### Calculated net spin moment per atom, volume per atom and density for crystals of four elements

The table lists the net spin moment per atom, volume per atom and density of 15 crystals of four elements. All values were calculated with PBE in Quantum ESPRESSO.

```
crystal,structure,net moment per atom (μB),volume per atom (Å³),density (g/cm³)
Na5CoSO2,P4/mmm,0.22,19.27,2.3
V2CdP4O14,P-1,0.19,12.42,3.6
Ti2NbVO8,Cmm2,0.17,10.92,4.7
RbYV2O6,P4/mmm,0.19,11.45,5.4
MgCd2CuO4,Amm2,0.13,13.93,5.6
La2MgCrO6,R-3,0.20,12.00,6.2
Ba2MnCrO6,P4/mmm,0.50,12.36,6.4
Al6Co3AgRu2,P-3m1,0.10,13.08,6.9
Sr2NiIrO6,I4/m,0.49,12.39,7.0
YMn2Ge2C,P4/mmm,0.23,13.95,7.1
Ba2LaIrO6,R-3,0.20,16.10,7.2
BaFe2PbO6,P4/mmm,0.74,12.12,7.6
Mn6GeSnC2,P4/mmm,0.65,11.33,8.0
MnCoNi5Pt,Pmmm,1.06,11.86,10.5
CrFeNi3Pt3,P-4m2,1.03,13.18,13.7
```

At the top of the range in net spin moment per atom stands MnCoNi5Pt, with 1.06 μB. At the bottom stands Al6Co3AgRu2, with 0.10 μB. In most cases, a higher density goes with a larger net spin moment per atom. Exceptions may occur. One exception is Al6Co3AgRu2 compared with Na5CoSO2: Al6Co3AgRu2 has the higher density of the two (6.9 g/cm³ against 2.3 g/cm³), yet its net spin moment per atom is smaller (0.10 μB against 0.22 μB). Al6Co3AgRu2 and Sr2NiIrO6 have nearly the same density: 6.9 g/cm³ and 7.0 g/cm³. Their net spin moment per atom differs clearly, 0.10 μB against 0.49 μB. Averaged over the 3 crystals that contain nickel, the net spin moment per atom is 0.86 μB. Averaged over the others, it is 0.29 μB.

Whether each of these crystals can actually be made is not shown by such calculations. Some are known only on paper.